Maximum gap near the Fermi level and distance to the site's neighbours across a set of phosphorus-doped crystals

Calculations with PBEsol in VASP 6.6.1 provide the maximum gap near the Fermi level and distance to the site's neighbours of the 11 phosphorus-doped crystals gathered in the table below.

| crystal | crystal structure | defect | max. gap near the Fermi level (eV) | mean distance to neighbours (Å) |
|---|---|---|---|---|
| Zn2HgS3 | P3m1 | P-doped, cell of 36 atoms | 0.215 | 2.391 |
| Se | P3_221 | P-doped, +1.6% biaxial strain in the (0001) plane, cell of 27 atoms | 0.261 | 2.361 |
| Si | diamond | P-doped, cell of 32 atoms | 0.449 | 2.331 |
| ZrSeS | – | P-doped, sheet, cell of 36 atoms | 0.460 | 2.521 |
| PtS | P4_2/mmc | P-doped, −1% biaxial strain in the (001) plane, cell of 32 atoms | 0.497 | 2.288 |
| Mg2Zn4Te3S3 | P3m1 | P-doped, cell of 36 atoms | 0.727 | 2.395 |
| KS | P-62m | P-doped, cell of 36 atoms | 0.788 | 2.118 |
| AlGaO3 | R32 | P-doped, cell of 40 atoms | 1.279 | 2.227 |
| Si4SnC5 | I-4 | P-doped, cell of 40 atoms | 1.360 | 2.201 |
| Zn2SeS | R3m | P-doped, cell of 28 atoms | 1.361 | 2.288 |
| Na2MgSe2 | Ibam | P-doped, cell of 30 atoms | 1.430 | 2.901 |

If one sets the maximum gap near the Fermi level against the distance to the site's neighbours, no consistent pattern emerges for these crystals.